Crystals that contain zirconium and their calculated density of states near the Fermi level and Fermi velocity

For this numerical experiment the density of states near the Fermi level and Fermi velocity of 9 crystals that contain zirconium were calculated with AM05, using SIESTA, and the results are collected in the following table. The structures used here were not relaxed in the present calculations but had previously been relaxed with PBEsol. The mean atomic mass listed for each crystal follows from its formula alone and does not come from the calculations.

\begin{tabular}{lrrrr}
\hline
crystal & structure & DOS within 0.2 eV of the Fermi level (states/eV per atom) & mean Fermi velocity (×10⁵ m/s) & mean atomic mass (u) \\
\hline
ZrN & rock salt & 0.32 & 10.5 & 52.6 \\
ZrNbN2 & P-6m2 & 0.38 & 4.4 & 53.0 \\
ZrTaSi2 & Pmmm & 0.51 & 5.8 & 82.1 \\
ZrWC2 & P-6m2 & 0.64 & 3.1 & 74.8 \\
ZrTiNi2 & Pm & 0.74 & 2.3 & 64.1 \\
ZrVN2 & P4/mmm & 0.74 & 4.3 & 42.5 \\
ZrMnNi2 & Amm2 & 0.78 & 2.5 & 65.9 \\
ZrTaW2 & P2/m & 1.08 & 4.4 & 160.0 \\
ZrNbNi2 & Pm & 1.09 & 1.9 & 75.4 \\
\hline
\end{tabular}

On the whole, the Fermi velocity is lower where the density of states near the Fermi level is higher, even if not every pair of crystals follows this pattern. Not all crystals follow the trend, as ZrTaW2 and ZrWC2 show. The density of states near the Fermi level is higher for ZrTaW2 (1.08 states/eV per atom versus 0.64 states/eV per atom), but the Fermi velocity of ZrTaW2, 4.4 ×10⁵ m/s, is higher than that of ZrWC2, 3.1 ×10⁵ m/s.